# Young's modulus, effective hole mass and elastic constant C11 of crystals of space group P-3m1 that contain chlorine

This table holds calculated values of the Young's modulus, effective hole mass and elastic constant C11 for 6 crystals of space group P-3m1 that contain chlorine. All calculations used PBE and were run in VASP.

| crystal | Young's modulus (GPa) | hole mass (mₑ) | C11 (GPa) |
|---|---|---|---|
| Rb3BrCl2 | 18.94 | 1.553 | 25 |
| Na3I2Cl | 23.85 | 0.853 | 29 |
| Cs2CrAgCl6 | 10.88 | 3.457 | 20 |
| KTlCl2 | 19.76 | 1.380 | 24 |
| Na3ICl2 | 29.53 | 0.785 | 36 |
| CsTlCl2 | 16.01 | 2.109 | 20 |

The largest effective hole mass belongs to Cs2CrAgCl6, at 3.457 mₑ. The smallest belongs to Na3ICl2, at 0.785 mₑ. If you rank the crystals by the effective hole mass, the ranking by the Young's modulus is the same list read backwards.